Runs in VASP 6.6.1 with PBEsol gave the volume per atom and density of states near the Fermi level of the 14 crystals of two elements listed in the table. The mean atomic mass was added from the formula and did not come from the calculations.

```json
[
  {"crystal": "TlH", "structure": "rock salt", "volume per atom (Å³)": 16.89, "mean atomic mass (u)": 103, "DOS within 0.2 eV of the Fermi level (states/eV per atom)": 0.3},
  {"crystal": "AgAu4", "structure": "C2/m", "volume per atom (Å³)": 16.91, "mean atomic mass (u)": 179, "DOS within 0.2 eV of the Fermi level (states/eV per atom)": 0.3},
  {"crystal": "CdCu2", "structure": "I4/mmm", "volume per atom (Å³)": 14.08, "mean atomic mass (u)": 80, "DOS within 0.2 eV of the Fermi level (states/eV per atom)": 0.3},
  {"crystal": "Al4Ni3", "structure": "Cm", "volume per atom (Å³)": 12.88, "mean atomic mass (u)": 41, "DOS within 0.2 eV of the Fermi level (states/eV per atom)": 0.3},
  {"crystal": "NbSe2", "structure": "I4_1/amd", "volume per atom (Å³)": 20.97, "mean atomic mass (u)": 84, "DOS within 0.2 eV of the Fermi level (states/eV per atom)": 0.4},
  {"crystal": "CaCu2", "structure": "I4/mmm", "volume per atom (Å³)": 17.57, "mean atomic mass (u)": 56, "DOS within 0.2 eV of the Fermi level (states/eV per atom)": 0.4},
  {"crystal": "Si2Pb", "structure": "I4/mmm", "volume per atom (Å³)": 20.48, "mean atomic mass (u)": 88, "DOS within 0.2 eV of the Fermi level (states/eV per atom)": 0.5},
  {"crystal": "InAs", "structure": "P4/mmm", "volume per atom (Å³)": 23.14, "mean atomic mass (u)": 95, "DOS within 0.2 eV of the Fermi level (states/eV per atom)": 0.5},
  {"crystal": "LuCu5", "structure": "F-43m", "volume per atom (Å³)": 13.50, "mean atomic mass (u)": 82, "DOS within 0.2 eV of the Fermi level (states/eV per atom)": 0.5},
  {"crystal": "AgW4", "structure": "I4/mmm", "volume per atom (Å³)": 15.99, "mean atomic mass (u)": 169, "DOS within 0.2 eV of the Fermi level (states/eV per atom)": 0.9},
  {"crystal": "FeCo", "structure": "Pmm2", "volume per atom (Å³)": 10.87, "mean atomic mass (u)": 57, "DOS within 0.2 eV of the Fermi level (states/eV per atom)": 0.9},
  {"crystal": "MnIr3", "structure": "P6_3/mmc", "volume per atom (Å³)": 13.37, "mean atomic mass (u)": 158, "DOS within 0.2 eV of the Fermi level (states/eV per atom)": 1.0},
  {"crystal": "ZrTi", "structure": "Pmmn", "volume per atom (Å³)": 19.64, "mean atomic mass (u)": 70, "DOS within 0.2 eV of the Fermi level (states/eV per atom)": 1.1},
  {"crystal": "LuMn2", "structure": "cubic Laves", "volume per atom (Å³)": 14.35, "mean atomic mass (u)": 95, "DOS within 0.2 eV of the Fermi level (states/eV per atom)": 1.3}
]
```

The volume per atom was largest for InAs (23.14 Å³) and smallest for FeCo (10.87 Å³). The mean atomic mass and the volume per atom did not follow each other in any clear way here.